# Crystals of the CsCl type and their computed lattice parameter a and net spin moment per atom

I calculated the lattice parameter a and net spin moment per atom of 10 crystals of the CsCl type with vdW-DF-cx, using SIESTA 5.4.2, and put the results in the table below.

| crystal | a (Å) | net moment per atom (μB) |
|---|---|---|
| MnZn | 2.969 | 0.0 |
| AlCo | 2.842 | 0.0 |
| RuMo | 3.092 | 0.0 |
| TiCo | 2.947 | 0.3 |
| VFe | 2.847 | 0.4 |
| CoRu | 2.896 | 0.8 |
| HfV | 3.277 | 1.0 |
| FeNi | 2.820 | 1.7 |
| MnCo | 2.822 | 2.0 |
| FeRh | 2.979 | 2.1 |

The lattice parameter a ranges from 2.820 Å for FeNi up to 3.277 Å for HfV. I can't see any clear relation between the net spin moment per atom and the lattice parameter a in this table.